### Films with (11-20) faces that contain ruthenium with their computed mean nearest-neighbour distance, work function and surface energy

For 11 films with (11-20) faces that contain ruthenium, the table gives the mean nearest-neighbour distance, work function and surface energy. These are calculated values, obtained with PBE in VASP.

```
crystal,crystal structure,film,mean nearest-neighbour distance (Å),work function (eV),surface energy (J/m²)
Ru(11-20),hcp,9.5 Å,2.62,4.5,3.44
IrRu(11-20),R-3m,8.1 Å,2.59,4.6,2.93
RuMo(11-20),WC type,5.5 Å,2.59,4.3,2.65
AgRu(11-20),WC type,5.4 Å,2.54,4.5,1.15
NiRu(11-20),R-3m,6.6 Å,2.49,4.6,2.49
LuRuS2(11-20),R-3m,7.7 Å,2.43,3.9,0.72
Ni2Ru2SiGe(11-20),P3m1,6.2 Å,2.43,4.8,1.57
IrRuSi4(11-20),R-3m,8.0 Å,2.42,4.8,1.23
PdRuSi4(11-20),R-3m,4.0 Å,2.42,4.7,1.04
MgRuN2(11-20),R3m,6.5 Å,1.90,3.9,0.61
Ru2N(11-20),R-3m,5.5 Å,1.88,5.6,0.78
```

At 3.44 J/m², Ru(11-20) tops the table in surface energy, while MgRuN2(11-20) sits at the bottom with 0.61 J/m². By and large, the mean nearest-neighbour distance and the surface energy rise together here: where the mean nearest-neighbour distance is larger, the surface energy is usually higher too. There are exceptions, AgRu(11-20) among them. Its mean nearest-neighbour distance (2.54 Å) is larger than that of Ni2Ru2SiGe(11-20) (2.43 Å), while its surface energy (1.15 J/m²) is lower than that of Ni2Ru2SiGe(11-20) (1.57 J/m²).